# Crystals of four elements: Debye temperature and longitudinal speed of sound

21 crystals of four elements, each with its Debye temperature and longitudinal speed of sound. The numbers come from my MACE-MPA-0 calculations in MACE.

```
crystal       structure  elastic Debye temperature (K)  longitudinal speed of sound (km/s)
Sn2BiSb3Te8          Pm                          122.3                                 2.6
Cs8TeSeS2          C2/m                          124.4                                 2.6
Cd3Ni2Ag2Sn3         Pm                          190.7                                 3.3
Cd3TeSeS           P3m1                          172.8                                 3.3
Si2GeSn3O12          P1                          273.7                                 3.5
Cd6TeSeS4          C222                          185.3                                 3.6
Zn2Hg2SeS3          R3m                          210.6                                 3.7
Zr2Sn2SeS7           Cm                          257.3                                 4.0
GaNiPdAs         Pmn2_1                          277.5                                 4.2
Zn4TeSeS2          P3m1                          256.5                                 4.2
Mg4Te2SeS          P3m1                          231.2                                 4.4
CaHfRu4Ge4         C2/m                          273.8                                 4.5
MnFePd5Pt          Pmmm                          336.4                                 4.8
La2AlBiO6           R-3                          313.4                                 5.0
Ba2LiBrO6         Fm-3m                          386.8                                 5.0
Y2HfTiO7             Cm                          360.2                                 5.7
Ba2TiNbO6        P4/mmm                          520.7                                 6.7
La4HfTi3O14        R-3m                          515.7                                 6.9
HfSiSn2O8          Pmmm                          549.8                                 6.9
Li3Al2GaO6         C2/m                          801.8                                 8.5
TiNbMo2N4          P3m1                          728.2                                 8.8
```

Crystals with a higher longitudinal speed of sound mostly have a higher Debye temperature too. Mg4Te2SeS and Si2GeSn3O12 go against this. Mg4Te2SeS has the higher longitudinal speed of sound (4.4 km/s against 3.5 km/s), yet its Debye temperature is lower: 231.2 K against 273.7 K. 4 crystals contain titanium. Their longitudinal speed of sound averages 7.0 km/s, against 4.4 km/s for the remaining ones.